Crystals of space group P-6m2 that contain nitrogen and their volume per atom and density

Below are 12 crystals of space group P-6m2 that contain nitrogen. Their volume per atom and density were calculated with PBE. The program was Quantum ESPRESSO. The mean atomic mass comes from the formula alone. No calculation was needed for it.

| crystal | mean atomic mass (u) | volume per atom (Å³) | density (g/cm³) |
|---|---|---|---|
| HfMo2N3 | 69 | 10.7 | 10.67 |
| TaNb4N5 | 62 | 10.9 | 9.46 |
| TaCr5N6 | 44 | 8.6 | 8.44 |
| ZrNbN2 | 53 | 11.4 | 7.75 |
| Zr3NbN4 | 53 | 11.7 | 7.48 |
| NbVN2 | 43 | 9.8 | 7.25 |
| V4Ga2PN | 49 | 13.3 | 6.06 |
| ZrIn2S2N2 | 59 | 18.2 | 5.40 |
| Ba6SiTeN2 | 101 | 33.1 | 5.05 |
| Ti2NCl | 36 | 12.5 | 4.82 |
| YAlN2 | 36 | 14.2 | 4.20 |
| Sc3GaN4 | 33 | 13.0 | 4.16 |

The density ranges from 4.16 g/cm³ for Sc3GaN4 to 10.67 g/cm³ for HfMo2N3. The density and the volume per atom tend to move in opposite directions. There may be exceptions.

Compare ZrIn2S2N2 with Sc3GaN4. ZrIn2S2N2 has a density of 5.40 g/cm³, Sc3GaN4 one of 4.16 g/cm³. Still, ZrIn2S2N2 has a larger volume per atom, with 18.2 Å³ against 13.0 Å³. ZrIn2S2N2 is denser than Sc3GaN4 even with the larger volume per atom. Density is the mean atomic mass divided by the volume per atom. The mean atomic mass is 59 u for ZrIn2S2N2 and 33 u for Sc3GaN4. The mass difference is what makes ZrIn2S2N2 denser. Averaged over the 4 crystals that contain niobium, the density is 7.99 g/cm³. Averaged over the others, it is 6.10 g/cm³.